Computed elastic constant C44, elastic constant C33 and formation energy for crystals of space group P4/mmm

Below are 19 crystals of space group P4/mmm. The columns give their elastic constant C44, elastic constant C33 and formation energy. These values come from PBEsol calculations in VASP.

| crystal | C44 (GPa) | C33 (GPa) | formation energy (eV/atom) |
|---|---|---|---|
| Cs3I2Br | 6.75 | 26.9 | -1.762 |
| LaSc2S4Cl | 7.06 | 77.1 | -1.939 |
| AgAu2N | 10.39 | 159.5 | 0.736 |
| Cu2AgN | 12.22 | 200.3 | 0.350 |
| ScAlAs2 | 26.11 | 168.1 | -0.739 |
| MgZr2As3Cl | 27.65 | 194.2 | -0.955 |
| Mg2ZrTiO6 | 54.17 | 346.9 | -2.585 |
| Ti2NiRh | 55.34 | 238.2 | -0.561 |
| Ti2CuRu | 70.58 | 215.1 | -0.388 |
| In2CoNi | 79.87 | 188.6 | -0.026 |
| NiRuSi2 | 87.67 | 363.8 | -0.543 |
| Ni4CuAgSn2 | 95.97 | 170.3 | -0.137 |
| Al2PtRh | 100.43 | 331.8 | -1.011 |
| Ba2NbVO6 | 108.48 | 295.8 | -2.907 |
| Y3InN4 | 111.70 | 322.6 | -1.369 |
| CuPt2W | 146.49 | 335.7 | -0.281 |
| TiRu6W | 183.54 | 430.3 | -0.101 |
| CuRu3 | 189.54 | 342.8 | 0.241 |
| TaRh2Ir | 228.38 | 502.6 | -0.649 |

Knowing the formation energy does not help to predict the elastic constant C44 for these crystals. The highest formation energy belongs to AgAu2N, with 0.736 eV/atom. The lowest belongs to Ba2NbVO6, with -2.907 eV/atom. Among the crystals here, 3 contain silver. For these, the formation energy averages 0.316 eV/atom. For all others it averages -0.973 eV/atom.